# Table of mean nearest-neighbour distance, density of states near the Fermi level and density for crystals of three elements

The mean nearest-neighbour distance, density of states near the Fermi level and density given below were computed for 12 crystals of three elements at the LDA level, with GPAW used for all runs.

```
crystal,mean nearest-neighbour distance (Å),DOS within 0.2 eV of the Fermi level (states/eV per atom),density (g/cm³)
ZnPbSe2 (R-3m),2.7332,0.072,8.1
GaInBi2 (P3m1),2.7519,0.091,7.5
TaNbP2 (P-6m2),2.5062,0.185,9.1
HfWC2 (R-3m),2.1948,0.272,14.8
Li2AlAg (F-43m),2.6617,0.314,4.3
AlGaMo6 (Pm-3),2.5119,0.422,9.6
Ni3Cu3Sn2 (Pmm2),2.5414,0.483,10.0
AlNi2Ag (Heusler),2.5139,0.550,8.6
CdCuO2 (P3m1),1.9781,0.733,6.7
NbNiSi (half-Heusler),2.4110,0.898,6.9
PdRuGe (P4/nmm),2.4309,1.220,10.6
TiTaNb2 (Heusler),2.7913,1.748,10.3
```

The highest density in the table is found for HfWC2 (14.8 g/cm³), and the lowest density for Li2AlAg (4.3 g/cm³). The values of density of states near the Fermi level show no clear dependence on density here.